## Gap between filled and empty levels, maximum atomic spin moment, distance to the site's neighbours and change in volume per atom for point defects in crystals that contain fluorine

This page gathers gap between filled and empty levels, maximum atomic spin moment, distance to the site's neighbours and change in volume per atom for 7 point defects in crystals that contain fluorine. None of these numbers are measured. They come from PBEsol calculations run in SIESTA 5.4.2.

```
crystal,crystal structure,defect,gap between filled and empty levels (eV),max. spin moment of an atom (μB),mean distance to neighbours (Å),change in volume (%)
MgF2,rutile,"12.5% O, −2.4% biaxial strain in the (001) plane",0.858,0.9,2.0231,0.672
MgHgF4,Cmmm,"O-doped, −0.8% biaxial strain in the (100) plane, cell of 24 atoms",0.024,0.6,2.0913,0.475
Li4NF,I4_1/a,"C-doped, cell of 48 atoms",0.155,0.6,2.1638,1.604
LiInTl2F6,Fm-3m,"Sn-doped, cell of 40 atoms",0.315,0.3,2.1675,0.884
Mg3ZnF8,C2/m,8.33% Na,0.000,0.1,2.1982,1.534
CaF2,I4/mmm,"12.5% O, −2% biaxial strain in the (001) plane",0.000,0.8,2.3597,1.600
PbF2,R-3m,"25% Bi, −3% biaxial strain in the (111) plane",0.000,0.6,2.5505,1.620
```

If you compare pairs of crystals, the one with the larger distance to the site's neighbours mostly has the smaller gap between filled and empty levels. Not every pair follows this. For Sn-doped LiInTl2F6 the distance to the site's neighbours is 2.1675 Å and the gap between filled and empty levels is 0.315 eV. For O-doped MgHgF4 they are 2.0913 Å and 0.024 eV. So the larger distance to the site's neighbours here comes with the larger gap between filled and empty levels.